Band gaps for a set of crystals of space group P2_1

Given below are band gaps of 6 crystals of space group P2_1, as calculated with HSE06@PBE using GPAW. Structures were relaxed beforehand with LDA, not with the method used here. The mean atomic mass is not a calculated result. It follows from the formula.

| crystal | mean atomic mass (u) | band gap (eV) |
|---|---|---|
| Zn2SiGeN4 | 35.94 | 4.36 |
| SiGeO4 | 27.45 | 6.26 |
| Zr2TeSO2 | 62.35 | 2.56 |
| SiGeN2O | 28.95 | 5.61 |
| Mg2SiGeN4 | 25.67 | 5.06 |
| AlGaInN3 | 42.26 | 3.05 |

A higher mean atomic mass mostly goes with a smaller band gap here. The trend is not followed by SiGeO4 and Mg2SiGeN4. The mean atomic mass of SiGeO4 is higher (27.45 u, against 25.67 u for Mg2SiGeN4), while the band gap of SiGeO4, at 6.26 eV, is larger than the 5.06 eV of Mg2SiGeN4. SiGeO4 has the largest band gap in the table, at 6.26 eV. Zr2TeSO2 has the smallest, at 2.56 eV.